Crystals that contain aluminium: maximum zone-centre phonon frequency without LO shift, elastic constant C12, elastic constant C44 and volume per atom

All values in the table below are results of calculations with MACE-MPA-0 in MACE 0.3.16. They give the maximum zone-centre phonon frequency without LO shift, elastic constant C12, elastic constant C44 and volume per atom of 10 crystals that contain aluminium.

| crystal | structure | max. phonon at Γ, no LO shift (cm⁻¹) | C12 (GPa) | C44 (GPa) | volume per atom (Å³) |
|---|---|---|---|---|---|
| Al2RuB6 | R-3m | 705.87 | 241.3 | 17.89 | 8.43 |
| Al4CuIr | I422 | 344.96 | 157.2 | 55.35 | 15.34 |
| TiAlNi4 | F-43m | 374.08 | 129.1 | 84.90 | 12.32 |
| AlFeO3 | R32 | 555.49 | 115.9 | 82.21 | 9.69 |
| AlCuIr | P3m1 | 309.60 | 114.7 | 62.09 | 13.68 |
| Zn2Al3InO8 | R-3m | 661.23 | 113.7 | 71.91 | 10.65 |
| Mn2Al | I4/mmm | 260.21 | 81.5 | 125.55 | 11.67 |
| AlIn | CsCl type | 148.03 | 47.3 | 2.73 | 21.89 |
| Al4CuRu | P4/mmm | 367.74 | 44.2 | 53.58 | 16.60 |
| Al2In3BiAs4 | R3m | 329.74 | 35.8 | 14.34 | 28.62 |

The maximum zone-centre phonon frequency without LO shift and the volume per atom tend to move in opposite directions across the table. Of Al4CuRu and Mn2Al, it is Al4CuRu that has the higher maximum zone-centre phonon frequency without LO shift (367.74 cm⁻¹, against 260.21 cm⁻¹ for Mn2Al). Its volume per atom, however, is larger: 16.60 Å³ against 11.67 Å³. The highest maximum zone-centre phonon frequency without LO shift in the table belongs to Al2RuB6, with 705.87 cm⁻¹, and the lowest to AlIn, with 148.03 cm⁻¹.